The density, mean nearest-neighbour distance and formation energy shown for these 10 crystals that contain molybdenum are calculated values, obtained with WC in Quantum ESPRESSO 7.5. One column stands apart: the mean atomic mass follows from the composition, not from the calculations.

| crystal | structure | density (g/cm³) | mean nearest-neighbour distance (Å) | formation energy (eV/atom) | mean atomic mass (u) |
|---|---|---|---|---|---|
| Al2MoO6 | P4_2/mnm | 4.70 | 1.89 | -2.552 | 27.3 |
| WMoO6 | P4mm | 5.59 | 1.81 | -2.061 | 47.0 |
| In2MoO6 | P4_2/mnm | 6.34 | 1.97 | -1.734 | 46.8 |
| MoP | WC type | 7.38 | 2.45 | -0.745 | 63.5 |
| WMoSi4 | P4/mmm | 8.06 | 2.60 | -0.486 | 65.4 |
| MoC | WC type | 8.77 | 2.18 | -0.230 | 54.0 |
| MoN | WC type | 9.16 | 2.17 | -0.518 | 55.0 |
| MoSb | WC type | 9.31 | 2.72 | 0.230 | 108.9 |
| PdMoGe | P4/nmm | 9.74 | 2.57 | -0.128 | 91.7 |
| WMoSiC | P3m1 | 10.66 | 2.28 | -0.102 | 80.0 |

- As a rule, though not without exceptions, the density is higher where the formation energy is higher.
- One pair that goes against it is WMoSi4 and MoN. Although WMoSi4 has the higher formation energy, -0.486 eV/atom compared with -0.518 eV/atom, its density of 8.06 g/cm³ is lower than the 9.16 g/cm³ of MoN.
- The 3 crystals that contain oxygen have a mean formation energy of -2.116 eV/atom, against -0.283 eV/atom for the rest.